For 14 films that contain vanadium, I calculated the mean nearest-neighbour distance and work function with PBEsol, using Quantum ESPRESSO 7.5. The values are collected below.

```
crystal         crystal structure                    film  mean nearest-neighbour distance (Å)  work function (eV)
VPt2(010)                    Immm                   9.4 Å                               2.6227                 4.9
V2Cr3Mo5(010)                   –  11 Å, V at the surface                               2.5474                 4.8
HfV3(010)                    Cmmm                   9.2 Å                               2.5460                 4.3
V2CoSe4(010)                 C2/m                   5.0 Å                               2.3235                 5.0
VNi4Si2Ge(100)                  –   9 Å, V at the surface                               2.3184                 4.2
VCo2NiSi2(010)             P2_1/m                   3.5 Å                               2.2169                 4.7
V2SiC(11-20)                 R-3m                   7.2 Å                               2.0979                 4.0
V2PC(11-20)              P6_3/mmc                   6.1 Å                               2.0646                 4.5
NbVN2(100)                   Imm2                   8.5 Å                               2.0454                 4.1
Ti3V2C5(001)                    –  11 Å, V at the surface                               2.0290                 4.3
Nb3VN4(11-20)               P-6m2                   5.8 Å                               2.0133                 3.9
Ti2VCN2(010)                 Immm                   8.3 Å                               1.9971                 3.4
VBS4(100)                     I-4                  12.6 Å                               1.9444                 5.3
HfVO4(100)                P-42_1m                   9.3 Å                               1.8788                 5.0
```

In this set of crystals, the mean nearest-neighbour distance and the work function do not appear to be related in any clear way. The largest mean nearest-neighbour distance in the table belongs to VPt2(010) (2.6227 Å), and the smallest to HfVO4(100) (1.8788 Å).